Calculated surface energy, electron affinity and ionisation energy of films that contain lead

The table lists the surface energy, electron affinity and ionisation energy of 10 films that contain lead, calculated with PBE in GPAW.

| crystal | crystal structure | film | surface energy (J/m²) | electron affinity (eV) | ionisation energy (eV) |
|---|---|---|---|---|---|
| GePbO4(010) | Cmmm | 10.3 Å | 0.69 | 7.04 | 7.13 |
| PbSbAsO6(11-20) | P312 | 5.2 Å | 0.53 | 3.98 | 6.72 |
| CaPbB4C4(100) | I422 | 10.8 Å | 1.87 | 4.05 | 4.64 |
| Mg2Pb(111) | antifluorite | 4.0 Å | 0.46 | 3.54 | 3.59 |
| Pb3TeSe2(100) | Immm | 6.4 Å | 0.10 | 3.30 | 4.49 |
| CsPbI3(010) | Pnma | 7.3 Å | 0.14 | 3.40 | 6.15 |
| WPbO4(001) | I4_1/a | 12.2 Å | 0.23 | 4.09 | 7.31 |
| GeSn2Pb3(11-20) | P3m1 | 7.1 Å | 0.26 | 4.02 | 4.14 |
| Pb2PF(11-20) | R-3m | 8.3 Å | 0.31 | 3.60 | 4.03 |
| YPbPSe(110) | P4/mmm | 5.9 Å | 0.34 | 3.02 | 3.49 |

GePbO4(010) has the largest electron affinity in the table, 7.04 eV, and YPbPSe(110) the smallest, 3.02 eV. The electron affinity tends to be larger where the ionisation energy is higher. Counterexample: CsPbI3(010) and GeSn2Pb3(11-20). Ionisation energy: 6.15 eV and 4.14 eV. Electron affinity: 3.40 eV and 4.02 eV. So CsPbI3(010) has the higher ionisation energy and yet the smaller electron affinity. PbSbAsO6(11-20) and CaPbB4C4(100) also depart from the tendency: the ionisation energy of PbSbAsO6(11-20), 6.72 eV, is higher than that of CaPbB4C4(100), 4.64 eV, but the electron affinity of PbSbAsO6(11-20), 3.98 eV, is smaller than that of CaPbB4C4(100), 4.05 eV.